Table of maximum atomic spin moment, density of states near the Fermi level and surface energy for films with (001) faces that contain cobalt

The table below lists maximum atomic spin moment, density of states near the Fermi level and surface energy for 12 films with (001) faces that contain cobalt, all calculated with PBE in GPAW 26.7.0.

```
crystal          crystal structure    film  max. spin moment of an atom (μB)  DOS within 0.2 eV of the Fermi level (states/eV per atom)  surface energy (J/m²)
Co3Se4(001)                   C2/m  16.1 Å                               0.9                                                      0.804                    1.0
CoAs(001)                     Pnma  11.7 Å                               0.0                                                      0.492                    1.1
CoCu2(001)                  I4/mmm  11.2 Å                               1.7                                                      0.902                    1.5
Co2Cu(001)                    C2/m  11.3 Å                               1.8                                                      0.961                    1.8
MnFe2CoNi2(001)               P2/m   6.1 Å                               3.1                                                      0.732                    1.9
FeCoNi(001)                   P2/m   6.1 Å                               2.8                                                      0.952                    2.1
Co2Ir(001)                    C2/c   6.3 Å                               1.8                                                      1.388                    2.2
FeCo4(001)                    Immm   6.3 Å                               2.7                                                      1.103                    2.4
MnFe2Co2(001)                 C2/m  13.6 Å                               2.8                                                      1.010                    2.5
Co4Ir(001)                    C2/m  16.1 Å                               1.9                                                      1.372                    2.6
Co3Ir2(001)                   Immm   6.5 Å                               1.8                                                      1.601                    2.7
Co(001)                      Fd-3m   7.6 Å                               1.9                                                      1.267                    3.2
```

In this set the density of states near the Fermi level is highest for Co3Ir2(001) (1.601 states/eV per atom) and lowest for CoAs(001) (0.492 states/eV per atom). The density of states near the Fermi level and the surface energy mostly rise together in this table.

Against the trend, CoCu2(001) combines a higher density of states near the Fermi level than MnFe2CoNi2(001) (0.902 states/eV per atom versus 0.732 states/eV per atom) with a lower surface energy (1.5 J/m² versus 1.9 J/m²). The 3 crystals that contain iridium have a mean density of states near the Fermi level of 1.454 states/eV per atom. The others average 0.914 states/eV per atom.